# Crystals with the rock-salt structure: volume per atom, elastic constant C44 and elastic constant C12

We report the volume per atom, elastic constant C44 and elastic constant C12 of 8 crystals with the rock-salt structure, calculated at the r2SCAN+rVV10 level with the unnamed code.

<table>
<tr><th>crystal</th><th>volume per atom (Å³)</th><th>C44 (GPa)</th><th>C12 (GPa)</th></tr>
<tr><td>SnTe</td><td>31.706</td><td>18</td><td>1.65</td></tr>
<tr><td>PbTe</td><td>34.173</td><td>15</td><td>5.30</td></tr>
<tr><td>PbS</td><td>26.217</td><td>20</td><td>16.74</td></tr>
<tr><td>ZrC</td><td>13.007</td><td>165</td><td>108.57</td></tr>
<tr><td>ScN</td><td>11.309</td><td>181</td><td>110.33</td></tr>
<tr><td>HfN</td><td>11.504</td><td>129</td><td>116.28</td></tr>
<tr><td>TiC</td><td>10.083</td><td>191</td><td>131.15</td></tr>
<tr><td>TaC</td><td>11.043</td><td>191</td><td>139.63</td></tr>
</table>

The largest volume per atom in the table belongs to PbTe (34.173 Å³), the smallest to TiC (10.083 Å³). A higher elastic constant C44 mostly goes with a smaller volume per atom, though not in every case. For ZrC and HfN, the trend is reversed: 165 GPa against 129 GPa in elastic constant C44, but 13.007 Å³ against 11.504 Å³ in volume per atom, so the volume per atom of ZrC is larger. The 3 crystals that contain carbon have a mean volume per atom of 11.378 Å³, the others 22.982 Å³.